Band gap and electron affinity of films with (100) faces that contain arsenic, as calculated

Each row is one of 9 films with (100) faces that contain arsenic, and the columns give the band gap and electron affinity. The numbers are calculated, using LDA as implemented in SIESTA 5.4.2. Before any of this, the structures had already been relaxed with PBE.

\begin{tabular}{lrrrr}
\hline
crystal & crystal structure & film & band gap (eV) & electron affinity (eV) \\
\hline
YZnAsO(100) & P4/nmm & 5.9 Å & 0.5 & 3.12 \\
GaAlAs2(100) & Pmn2\_1 & 8.1 Å & 1.6 & 3.94 \\
Al2Ga3Sb2As3(100) & I-4m2 & 4.2 Å & 1.1 & 4.06 \\
AlIn2SbAs2(100) & Imm2 & 8.7 Å & 0.9 & 4.10 \\
Al2Ga3As5(100) & Imm2 & 8.1 Å & 1.1 & 4.10 \\
Al3Ga2Sb4As(100) & Imm2 & 8.7 Å & 0.6 & 4.22 \\
In5Sb2As3(100) & Imm2 & 6.8 Å & 0.5 & 4.48 \\
Al5AsP4(100) & I-4 & 13.2 Å & 0.4 & 4.63 \\
Al2GaAs3(100) & Imm2 & 6.1 Å & 0.3 & 5.02 \\
\hline
\end{tabular}

If you scan the electron affinity column, the top value belongs to Al2GaAs3(100) with 5.02 eV and the bottom value to YZnAsO(100) with 3.12 eV. In general, a larger electron affinity comes with a smaller band gap in this table, with some exceptions. Al2Ga3As5(100) and YZnAsO(100) go against the trend. Al2Ga3As5(100) has the larger electron affinity of the two (4.10 eV versus 3.12 eV), but its band gap of 1.1 eV is larger than the 0.5 eV we get for YZnAsO(100).